Crystals that contain barium and their calculated elastic constant C33 and transverse speed of sound

The table lists the elastic constant C33 and transverse speed of sound of 9 crystals that contain barium, calculated with PET-OMAD-S in UPET 0.3.1.

| crystal | C33 (GPa) | transverse speed of sound (km/s) |
|---|---|---|
| Ba3In2O5F2 (I4/mmm) | 125 | 2.4 |
| BaAlGe (P-6m2) | 67 | 2.7 |
| Ba2Sb (I4/mmm) | 60 | 1.7 |
| Ba3Si2 (P4_32_12) | 60 | 1.8 |
| Ba3Ge2 (P4_32_12) | 58 | 1.7 |
| Ba3Zr2Te3S4 (I4mm) | 54 | 1.8 |
| BaZn (R-3m) | 47 | 1.7 |
| BaMg2 (P6_3/mmc) | 35 | 1.8 |
| Ba5Ge3H (I4/mcm) | 33 | 1.4 |

In terms of elastic constant C33, Ba3In2O5F2 (125 GPa) and Ba5Ge3H (33 GPa) mark the two ends of the range. The table shows a tendency for transverse speed of sound and elastic constant C33 to increase together: where the transverse speed of sound is higher, the elastic constant C33 is mostly higher. The tendency does not hold for BaMg2 and Ba2Sb. Although BaMg2 has a higher transverse speed of sound (1.8 km/s, against 1.7 km/s for Ba2Sb), its elastic constant C33 of 35 GPa is lower than the 60 GPa of Ba2Sb.